Calculated formation energy and mean nearest-neighbour distance for crystals that contain gallium

In this example, UPET and PET-OMat-S+D3(BJ) were used to calculate the formation energy and mean nearest-neighbour distance for 19 crystals that contain gallium, and the results are collected in the table below. The column with the mean atomic mass is worked out from the formula and is not an output of the calculations.

```
crystal        structure  mean atomic mass (u)  formation energy (eV/atom)  mean nearest-neighbour distance (Å)
AlGaBiSb      I2_12_12_1                   107                       0.044                                2.690
AlGaInSb3           Imm2                    96                      -0.046                                2.696
Ga4SbAs5             I-4                    78                      -0.076                                2.503
Sc2Al2GaSb5           Cm                    82                      -0.144                                2.693
Ga2In3As5            R3m                    86                      -0.189                                2.535
Ga2Te5              I4/m                   111                      -0.219                                2.716
AlGaIn2As2P2        Cmm2                    67                      -0.276                                2.449
AlGaInAs3             P1                    73                      -0.282                                2.482
Ga5As4P               Cm                    68                      -0.310                                2.421
Al2GaAs3            Imm2                    58                      -0.369                                2.455
AlGa3As2P2            Cm                    56                      -0.375                                2.382
YGa2InN4            Pmm2                    50                      -0.472                                2.168
GaIn3Se4              Pm                    91                      -0.495                                2.590
Al2GaP3               Cm                    36                      -0.520                                2.358
GaIn2Se2S             Cm                    82                      -0.534                                2.528
GaSe              P6_3mc                    74                      -0.557                                2.465
GaIn3SeS3             Pm                    74                      -0.583                                2.487
ScGaInN3            P2_1                    45                      -0.792                                2.018
SrAlGaSe4         P4/nbm                    71                      -1.154                                2.532
```

Among these crystals, Ga2Te5 has the largest mean nearest-neighbour distance (2.716 Å). The smallest value, 2.018 Å, is found for ScGaInN3. One trend stands out: when the mean nearest-neighbour distance is larger, the mean atomic mass is in most cases higher too. Not every pair follows it. Compare SrAlGaSe4 and GaSe: the mean nearest-neighbour distance of SrAlGaSe4 is 2.532 Å, that of GaSe is 2.465 Å, but for the mean atomic mass we find 71 u for SrAlGaSe4 and 74 u for GaSe, so the mean atomic mass of SrAlGaSe4 is lower. A second exception appears when we compare Sc2Al2GaSb5 with GaIn3Se4. Of the two, Sc2Al2GaSb5 has the larger mean nearest-neighbour distance (2.693 Å against 2.590 Å), yet its mean atomic mass is lower than that of GaIn3Se4 (82 u against 91 u).